Calculated minimum direct gaps for crystals of three elements

The following 6 crystals of three elements were calculated with PBE+D3(BJ) in GPAW 26.7.0, and the table reports their minimum direct gaps. The geometries were taken from an earlier relaxation performed with PBEsol. The mean atomic mass requires no calculation beyond the chemical formula of each crystal.

```
crystal          mean atomic mass (u)  minimum direct gap (eV)
Cd2HgTe3 (P3m1)                 134.7                      0.1
GaCuSe2 (I-42d)                  72.8                      0.2
Ga2AsP (C2/m)                    61.3                      0.7
AlCuTe2 (I-42d)                  86.4                      1.2
NaCu3O2 (R-3m)                   40.9                      1.3
K2BrCl (R-3m)                    48.4                      4.7
```

Crystals with a higher mean atomic mass tend to have a smaller minimum direct gap, although the trend is not without exceptions. The trend does not hold for AlCuTe2 and GaCuSe2. Although the mean atomic mass of AlCuTe2 is higher (86.4 u compared with 72.8 u), its minimum direct gap of 1.2 eV is larger than the 0.2 eV of GaCuSe2.